### Distance to the site's neighbours and change in volume per atom of point defects in crystals that contain tellurium

The table below lists the distance to the site's neighbours and change in volume per atom of 15 point defects in crystals that contain tellurium, which I calculated with PBE+D3(BJ) in VASP.

| crystal | crystal structure | defect | mean distance to neighbours (Å) | change in volume (%) |
|---|---|---|---|---|
| Hf2Te2SeS | P3m1 | La-doped, cell of 36 atoms | 3.24 | 3.2 |
| TiSnTe2S2 | P3m1 | Bi-doped, cell of 24 atoms | 2.68 | 1.6 |
| Sb2TeSe2 | R3m | 25% I, −1% biaxial strain in the (0001) plane | 3.13 | 1.5 |
| Nb2TeSe3 | P3m1 | 16.7% Sb, +1% biaxial strain in the (0001) plane | 2.91 | 0.7 |
| ReMoTeS3 | P3m1 | Bi-doped, cell of 24 atoms | 2.93 | 0.7 |
| InSbTe3 | R3m | 4.76% Br | 3.06 | 0.7 |
| In4TeSeS2 | P3m1 | Bi-doped, cell of 32 atoms | 2.92 | -0.3 |
| Te | P3_121 | 5.56% Sb | 2.93 | -0.4 |
| Sb2Te3 | R-3m | Sn-doped, −1% biaxial strain in the (0001) plane, cell of 35 atoms | 3.09 | -0.4 |
| WMoTe2S2 | P3m1 | 25% P | 2.41 | -0.7 |
| Ga4TeSe3 | P3m1 | 16.7% As | 2.42 | -0.7 |
| Bi2Sb4Te9 | P-1 | Se-doped, cell of 30 atoms | 2.87 | -0.9 |
| BiSbTeSe2 | P2/m | 6.25% P | 2.69 | -1.0 |
| MoTeS | P3m1 | P-doped, cell of 36 atoms | 2.43 | -1.1 |
| TaTeS | P-6m2 | 12.5% N | 2.04 | -1.3 |

Distance to the site's neighbours and change in volume per atom broadly move together. Most crystals with a larger distance to the site's neighbours also have a larger change in volume per atom. I find that Sn-doped Sb2Te3 and Bi-doped TiSnTe2S2 break the tendency. Sn-doped Sb2Te3 has the larger distance to the site's neighbours (3.09 Å to 2.68 Å), while its change in volume per atom, -0.4 %, is smaller than that of Bi-doped TiSnTe2S2, 1.6 %. No crystal in the table exceeds La-doped Hf2Te2SeS in distance to the site's neighbours (3.24 Å), and none falls below TaTeS with 12.5% N (2.04 Å).